# Crystals that contain lead: effective electron mass and band gap

For 6 crystals that contain lead, the effective electron mass and band gap were calculated with PBEsol, using VASP. The values are given in the table below. The crystal structures had been relaxed with PBE before these calculations. The mean atomic mass in the table is not a result of the calculations but follows from the formula.

<table>
<tr><th>crystal</th><th>structure</th><th>electron mass (mₑ)</th><th>band gap (eV)</th><th>mean atomic mass (u)</th></tr>
<tr><td>Sr2HfPbO6</td><td>P4/mmm</td><td>0.20</td><td>0.6</td><td>65.7</td></tr>
<tr><td>HgPbS2</td><td>P3m1</td><td>0.17</td><td>0.5</td><td>118.0</td></tr>
<tr><td>K2Si2Pb2O7</td><td>P-3</td><td>0.55</td><td>3.0</td><td>50.8</td></tr>
<tr><td>PdPbF4</td><td>I4/mcm</td><td>1.12</td><td>0.8</td><td>64.9</td></tr>
<tr><td>LaTaPb2O6</td><td>R-3</td><td>0.45</td><td>2.7</td><td>83.0</td></tr>
<tr><td>Sr4Zr2SnPbO12</td><td>P4/m</td><td>0.38</td><td>1.7</td><td>52.5</td></tr>
</table>

The largest band gap in the table is found for K2Si2Pb2O7 (3.0 eV), the smallest for HgPbS2 (0.5 eV). A larger band gap tends to go with a lower mean atomic mass in this table. LaTaPb2O6 and PdPbF4 run against this tendency. Although LaTaPb2O6 has the larger band gap (2.7 eV, compared with 0.8 eV for PdPbF4), its mean atomic mass of 83.0 u is higher than the 64.9 u of PdPbF4. Measured band gaps are usually larger than those calculated with PBEsol.